Young's modulus and mean nearest-neighbour distance of crystals that contain antimony

The table lists the Young's modulus and mean nearest-neighbour distance of 17 crystals that contain antimony, calculated with PET-OMat-S in UPET.

```
crystal         structure  Young's modulus (GPa)  mean nearest-neighbour distance (Å)
Bi3Sb                  Pm                     39                                 3.05
LaPdSb2            P4/nmm                     66                                 3.00
NbSbTe8              P422                     24                                 2.94
BiSb3Te3Se3            Cm                     33                                 2.91
AlGa2InSb4             P1                     62                                 2.71
AlIn5Sb3As3          P3m1                     53                                 2.70
MnPtSb              P-43m                     70                                 2.69
GaIn4SbAs4           Imm2                     66                                 2.63
Mg3SbH3             Pm-3m                     63                                 2.63
AlIn2SbAs2             Cm                     66                                 2.59
CuRhSbAs             P3m1                     52                                 2.59
Ni8Cu2Ag2Sn3Sb     I4/mmm                     90                                 2.59
Mn4SbAs3            P-6m2                     86                                 2.57
AlNi2Sb              Pmm2                     84                                 2.47
Al2GaSbP2            Imm2                     94                                 2.45
AlGaSbN                Pm                     82                                 2.14
LaTi2SbO6              R3                    120                                 2.07
```

In the table, Bi3Sb has the largest mean nearest-neighbour distance, at 3.05 Å, and LaTi2SbO6 has the smallest mean nearest-neighbour distance, at 2.07 Å. The mean nearest-neighbour distance tends to fall as the Young's modulus rises. An exception: LaPdSb2, with a higher Young's modulus than CuRhSbAs (66 GPa against 52 GPa), has a mean nearest-neighbour distance of 3.00 Å, which is larger than the 2.59 Å of CuRhSbAs. Likewise, Ni8Cu2Ag2Sn3Sb has a higher Young's modulus than AlGaSbN (90 GPa vs. 82 GPa) and nevertheless a larger mean nearest-neighbour distance (2.59 Å vs. 2.14 Å).